**Crystals of space group Ibam: formation energy, lattice parameter a and lattice parameter b**

Below are formation energy, lattice parameter a and lattice parameter b for 8 crystals of space group Ibam. The values were computed with PET-MAD-S 1.6, using UPET.

```
crystal     formation energy (eV/atom)   a (Å)   b (Å)
Na2CdAu4S4                     -0.6166  6.8641   9.977
Sr2ZnBi2                       -0.8723  7.0073  13.843
K2CdAu4S4                      -0.7099  7.0680  10.615
Na2SnAs2                       -0.4115  7.2322  11.254
K2SnAs2                        -0.5402  7.2713  13.511
Ba2ZnBi2                       -0.9505  7.3303  14.527
Rb2SnAs2                       -0.5488  7.5321  14.100
Cs2SnAs2                       -0.5829  7.8030  14.918
```

- The table shows a tendency toward a larger lattice parameter a in crystals with a larger lattice parameter b.
- Compare Sr2ZnBi2 and Na2SnAs2: lattice parameter b 13.843 Å against 11.254 Å, lattice parameter a 7.0073 Å against 7.2322 Å. Here the larger lattice parameter b comes with a lattice parameter a that is smaller.
- The lattice parameter a of Cs2SnAs2, 7.8030 Å, is the largest in the table. That of Na2CdAu4S4, 6.8641 Å, is the smallest.
- The series Na2SnAs2 7.2322 Å, K2SnAs2 7.2713 Å, Rb2SnAs2 7.5321 Å, Cs2SnAs2 7.8030 Å replaces one element by the next below it in its group. The lattice parameter a rises at each step.